Formation energy, Young's modulus, volume per atom and bulk modulus for a set of crystals of two elements

For 8 crystals of two elements, the formation energy, Young's modulus, volume per atom and bulk modulus were calculated with r2SCAN in the unnamed plane-wave code, and the results are collected in the table.

| crystal | structure | formation energy (eV/atom) | Young's modulus (GPa) | volume per atom (Å³) | bulk modulus (GPa) |
|---|---|---|---|---|---|
| GeO2 | P4_12_12 | -1.746 | 54.5 | 14.7 | 20.5 |
| CrP | NiAs type | -0.410 | 369.5 | 12.2 | 204.4 |
| V3Ni | Pm-3n | -0.168 | 269.8 | 12.5 | 215.4 |
| ZnAg | CsCl type | -0.030 | 78.1 | 15.5 | 108.8 |
| LiAg7 | Fm-3m | -0.057 | 89.2 | 17.0 | 90.6 |
| Ti2C | Fd-3m | -0.796 | 206.3 | 13.3 | 148.4 |
| ThRu2 | cubic Laves | -0.307 | 25.8 | 18.5 | 182.6 |
| Ca2Ge | antifluorite | -0.725 | 65.5 | 30.7 | 38.1 |

There is a tendency for the Young's modulus to be lower where the volume per atom is larger. One counterexample is LiAg7, whose volume per atom of 17.0 Å³ is larger than that of GeO2 (14.7 Å³), although its Young's modulus, 89.2 GPa, is higher than the 54.5 GPa of GeO2. The volume per atom ranges from 12.2 Å³ for CrP to 30.7 Å³ for Ca2Ge.